The table lists the density, minimum direct gap and mean nearest-neighbour distance of 11 crystals of three elements, calculated with r2SCAN in VASP.

| crystal | structure | density (g/cm³) | minimum direct gap (eV) | mean nearest-neighbour distance (Å) |
|---|---|---|---|---|
| CaSnO3 | R3m | 5.224 | 3.3 | 2.0970 |
| PbTiO3 | Imma | 8.233 | 1.9 | 2.1114 |
| Cd3Se2S | Cmc2_1 | 5.263 | 1.3 | 2.6010 |
| LiBeAs | P6_3/mmc | 3.215 | 2.3 | 2.4130 |
| Sc2GaN3 | P3m1 | 4.154 | 2.8 | 2.0312 |
| In5As4P | I-4m2 | 5.379 | 0.3 | 2.6220 |
| BaAg2Se2 | P-3m1 | 6.306 | 1.0 | 2.8574 |
| CdSnS2 | P-4m2 | 4.156 | 1.1 | 2.6253 |
| Ag3SBr | R32 | 6.319 | 1.4 | 2.5666 |
| HfTi3Se8 | P-43m | 6.058 | 0.3 | 2.6252 |
| Al3GaSb4 | I-42m | 4.502 | 1.3 | 2.6685 |

As a rule, a larger mean nearest-neighbour distance goes with a smaller minimum direct gap, though not in every case. Compare Al3GaSb4 (mean nearest-neighbour distance 2.6685 Å, minimum direct gap 1.3 eV) with In5As4P (mean nearest-neighbour distance 2.6220 Å, minimum direct gap 0.3 eV). The mean nearest-neighbour distance is larger for Al3GaSb4, but the minimum direct gap is larger, contrary to the tendency. Of the crystals listed, BaAg2Se2 has the largest mean nearest-neighbour distance, 2.8574 Å, and Sc2GaN3 has the smallest, 2.0312 Å. Although the mean nearest-neighbour distance of CaSnO3 (2.0970 Å) is close to that of PbTiO3 (2.1114 Å), the minimum direct gap of CaSnO3 is 3.3 eV, clearly different from the 1.9 eV of PbTiO3.